We calculated the longitudinal speed of sound and transverse speed of sound of 15 crystals that contain titanium with HSE06, using the unnamed plane-wave code, and the results are collected in the table.

| crystal | structure | longitudinal speed of sound (km/s) | transverse speed of sound (km/s) |
|---|---|---|---|
| Ti3C2N | I4/mmm | 10.761 | 6.68 |
| Ti3Ag5 | Amm2 | 4.053 | 2.04 |
| Ti2In | P6_3/mmc | 5.675 | 3.20 |
| TiO2 | Fd-3m | 8.379 | 3.24 |
| Ti2Co3PtIr2 | C2/m | 6.004 | 3.51 |
| Ti3MoN4 | P-6m2 | 9.559 | 5.59 |
| Ti3Co4Cu | R-3m | 6.194 | 2.93 |
| TiRh7 | Fm-3m | 6.567 | 3.81 |
| TiNbMo2 | F-43m | 5.706 | 2.43 |
| HfTiAl4 | F-43m | 6.794 | 4.26 |
| Ti2Zn | P6_3/mmc | 5.766 | 2.93 |
| Ti3N | P6_322 | 7.803 | 4.18 |
| Ti3TaCu2 | P4/mmm | 5.010 | 2.34 |
| TiAl5Co | P4/mmm | 7.771 | 4.57 |
| Ti6AlSnC2 | Fm-3m | 7.436 | 4.12 |

The highest longitudinal speed of sound in the table belongs to Ti3C2N, at 10.761 km/s, and the lowest to Ti3Ag5, at 4.053 km/s. On the whole, crystals with a higher transverse speed of sound also have a higher longitudinal speed of sound, though the pattern is not without exceptions. One exception is HfTiAl4 compared with TiO2. Although the transverse speed of sound of HfTiAl4 is higher, at 4.26 km/s against 3.24 km/s, its longitudinal speed of sound of 6.794 km/s is lower than the 8.379 km/s of TiO2.